# Point defects in crystals that contain carbon: density of states near the Fermi level, change in volume per atom and distance to the site's neighbours

Here we turn to 7 point defects in crystals that contain carbon. Their density of states near the Fermi level, change in volume per atom and distance to the site's neighbours, as calculated with r2SCAN+SOC in the unnamed code, are listed in the table that follows.

```
crystal    crystal structure                      defect  DOS within 0.4 eV of the Fermi level (states/eV per atom)  change in volume (%)  mean distance to neighbours (Å)
TaW2Mo2C5               P3m1                      25% Mn                                                        0.3                −2.187                            2.064
TaC                rock salt                    12.5% Al                                                        0.3                −1.558                            2.178
Y8C3N                   R-3m                    12.5% Hf                                                        0.7                −4.273                            2.201
NbC                rock salt  Sc-doped, cell of 32 atoms                                                        0.3                 0.377                            2.263
TiC                rock salt  Se-doped, cell of 54 atoms                                                        0.2                 2.499                            2.369
VSiC2                   P3m1                      25% Bi                                                        0.2                14.447                            2.439
Ti10Ga6C               P-31m                    3.33% Ta                                                        0.8                 0.162                            2.693
```

In the table, Ti10Ga6C with 3.33% Ta has the largest distance to the site's neighbours and TaW2Mo2C5 with 25% Mn the smallest, with values of 2.693 Å and 2.064 Å respectively. On the whole, crystals with a larger change in volume per atom also tend to have a larger distance to the site's neighbours, although the trend is not without exceptions. Se-doped TiC is one case that doesn't fit. Its change in volume per atom of 2.499 % is larger than the 0.162 % of Ti10Ga6C with 3.33% Ta. Its distance to the site's neighbours of 2.369 Å is smaller than the 2.693 Å of Ti10Ga6C with 3.33% Ta.